## Calculated density and volume per atom for crystals of four elements

Calculated density and volume per atom for 9 crystals of four elements are tabulated here. Method: PET-OMat-S, program: UPET 0.3.1. The mean atomic mass follows directly from the formula and is not a calculated value.

| crystal | mean atomic mass (u) | density (g/cm³) | volume per atom (Å³) |
|---|---|---|---|
| HfTiSi2O8 (P1) | 34.2 | 2.89 | 19.69 |
| AlIn4BN6 (P3m1) | 48.4 | 5.93 | 13.56 |
| LaTaVO6 (P312) | 51.9 | 6.28 | 13.72 |
| Sr2PtTeO6 (I4/m) | 59.4 | 7.12 | 13.86 |
| ScVPb2O6 (P4/mmm) | 60.6 | 7.74 | 13.01 |
| Al6Co2NiIr3 (P-3m1) | 76.3 | 9.83 | 12.88 |
| BaNiCuAs2 (I-4m2) | 81.9 | 6.56 | 20.73 |
| NaLiAg2Te2 (P-3m1) | 83.5 | 5.63 | 24.61 |
| Cs2NaBiI6 (I4/mmm) | 125.9 | 4.25 | 49.16 |

Cs2NaBiI6 has the largest volume per atom (49.16 Å³), Al6Co2NiIr3 the smallest (12.88 Å³). The volume per atom tends to fall as the density rises, with some exceptions. Sr2PtTeO6 and AlIn4BN6 run against this: Sr2PtTeO6 has the higher density (7.12 g/cm³ against 5.93 g/cm³), yet its volume per atom is larger, 13.86 Å³ against 13.56 Å³. Density equals mean atomic mass over volume per atom. Sr2PtTeO6 has more volume per atom than AlIn4BN6, but its atoms average 59.4 u against 48.4 u, and that is why Sr2PtTeO6 ends up denser.